# Crystals that contain lutetium: effective electron mass and minimum direct gap

Calculations with SCAN in VASP give the effective electron mass and minimum direct gap of the 6 crystals that contain lutetium shown in the table. The crystal structures were relaxed beforehand with r2SCAN. The mean atomic mass follows from the formula alone and is not computed.

| crystal | electron mass (mₑ) | mean atomic mass (u) | minimum direct gap (eV) |
|---|---|---|---|
| LaLuMgO4 (Aem2) | 1.2 | 57.5 | 4.48 |
| Lu2Si2O7 (C2/m) | 0.5 | 47.1 | 5.16 |
| LuHf2TaO8 (I-4) | 1.9 | 70.1 | 4.39 |
| LaLu2YO6 (P4/mmm) | 0.7 | 67.4 | 1.50 |
| LuInO3 (R-3c) | 0.3 | 67.6 | 1.86 |
| LuYTa2O8 (P2) | 1.9 | 62.8 | 4.88 |

Within this set, the effective electron mass does not follow the minimum direct gap in any clear way.